# Maximum atomic spin moment, change in volume per atom and distance to the site's neighbours of point defects in crystals that contain copper

Using the unnamed code with r2SCAN, we computed the maximum atomic spin moment, change in volume per atom and distance to the site's neighbours of 6 point defects in crystals that contain copper, and the table reports the results.

| crystal | crystal structure | defect | max. spin moment of an atom (μB) | change in volume (%) | mean distance to neighbours (Å) |
|---|---|---|---|---|---|
| Co3CuN | Pm-3m | C-doped, cell of 40 atoms | 1.7 | 0.179 | 1.8609 |
| CuAsS | Pnma | Mn-doped, cell of 24 atoms | 4.2 | 1.969 | 2.4426 |
| Al3Cu2PtIr2 | Cmm2 | Mn-doped, cell of 32 atoms | 3.7 | 0.181 | 2.6799 |
| InCuSe2 | I-42d | 12.5% Fe | 2.9 | 0.586 | 2.4428 |
| GaCuSe2 | I-42d | W-doped, cell of 32 atoms | 0.7 | 0.509 | 2.4329 |
| In4CuAg3Te8 | P-4 | Zr-doped, cell of 32 atoms | 0.6 | 0.266 | 2.8115 |

Within this table, the change in volume per atom and the distance to the site's neighbours show no clear relation. Of all entries, Zr-doped In4CuAg3Te8 shows the largest distance to the site's neighbours and C-doped Co3CuN the smallest, at 2.8115 Å and 1.8609 Å respectively.